# Calculated mean nearest-neighbour distance, formation energy and density for crystals that contain germanium

This page collects the calculated mean nearest-neighbour distance, formation energy and density of 9 crystals that contain germanium, obtained with PBEsol in VASP. The mean atomic mass is not a calculated result but follows from the formula.

```json
[
  {"crystal": "Li4Zr2SiGeO10 (P-4m2)", "mean nearest-neighbour distance (Å)": 1.84, "formation energy (eV/atom)": -2.6806, "density (g/cm³)": 3.877, "mean atomic mass (u)": 26.2},
  {"crystal": "Li2HgGeO4 (C222_1)", "mean nearest-neighbour distance (Å)": 1.87, "formation energy (eV/atom)": -1.5945, "density (g/cm³)": 5.780, "mean atomic mass (u)": 43.9},
  {"crystal": "Mn3Co2NiGe6 (Cmmm)", "mean nearest-neighbour distance (Å)": 2.43, "formation energy (eV/atom)": -0.2382, "density (g/cm³)": 7.715, "mean atomic mass (u)": 64.8},
  {"crystal": "ZrNiSiGe (Pm)", "mean nearest-neighbour distance (Å)": 2.45, "formation energy (eV/atom)": -0.4600, "density (g/cm³)": 6.758, "mean atomic mass (u)": 62.7},
  {"crystal": "Pd4PtGe (P-6m2)", "mean nearest-neighbour distance (Å)": 2.58, "formation energy (eV/atom)": -0.2101, "density (g/cm³)": 12.959, "mean atomic mass (u)": 115.6},
  {"crystal": "Ti2MoSi5Ge (Cm)", "mean nearest-neighbour distance (Å)": 2.62, "formation energy (eV/atom)": -0.4880, "density (g/cm³)": 5.342, "mean atomic mass (u)": 45.0},
  {"crystal": "Nb2W2Si7Ge (Pm)", "mean nearest-neighbour distance (Å)": 2.63, "formation energy (eV/atom)": -0.4702, "density (g/cm³)": 8.089, "mean atomic mass (u)": 68.6},
  {"crystal": "Ge2Bi2Te3S2 (Cm)", "mean nearest-neighbour distance (Å)": 2.67, "formation energy (eV/atom)": -0.1446, "density (g/cm³)": 6.553, "mean atomic mass (u)": 112.2},
  {"crystal": "Ge5Se3S2 (Immm)", "mean nearest-neighbour distance (Å)": 2.71, "formation energy (eV/atom)": -0.2418, "density (g/cm³)": 5.372, "mean atomic mass (u)": 66.4}
]
```

On the whole, the mean atomic mass is higher where the density is higher. One exception is Mn3Co2NiGe6 compared with Ge2Bi2Te3S2: a higher density (7.715 g/cm³ against 6.553 g/cm³), but a lower mean atomic mass (64.8 u against 112.2 u). Ge2Bi2Te3S2 is less dense than Mn3Co2NiGe6 despite its heavier atoms, because they take up more room (28.44 Å³ per atom against 13.94 Å³).